This exercise uses 10 crystals of three elements. Their densities of states near the Fermi level come from calculations with HSE06 in the unnamed plane-wave code. All structures were first relaxed. This was done with r2SCAN. The mean atomic mass needs no calculation of the crystal. The formula is enough.

```
crystal   structure  DOS within 0.2 eV of the Fermi level (states/eV per atom)  mean atomic mass (u)
TaPt6Mo       P-6m2                                                        0.4                   181
NiPdSn4      P4/mmm                                                        0.3                   107
AlWMo2     P4_2/mmc                                                        0.4                   101
TaSiGe         F222                                                        0.2                    94
W3Mo2N5       P-6m2                                                        0.5                    81
Cu3SbSe4      I-42m                                                        0.1                    79
Zn2CdCu      P4/mmm                                                        0.2                    77
Ta2VN3         Amm2                                                        0.0                    76
Al3NiRu2      P-3m1                                                        0.2                    57
SiGeC          C2/m                                                        0.0                    38
```

The mean density of states near the Fermi level is 0.4 states/eV per atom for the 3 crystals that contain molybdenum. For the others it is 0.1 states/eV per atom. As a rule, the density of states near the Fermi level is higher in the crystals whose mean atomic mass is higher. The rule is not strict. Not every pair follows the trend. Take NiPdSn4 and W3Mo2N5, with a mean atomic mass of 107 u and 81 u. The density of states near the Fermi level values are 0.3 states/eV per atom and 0.5 states/eV per atom. So the density of states near the Fermi level of NiPdSn4 is lower, against the trend.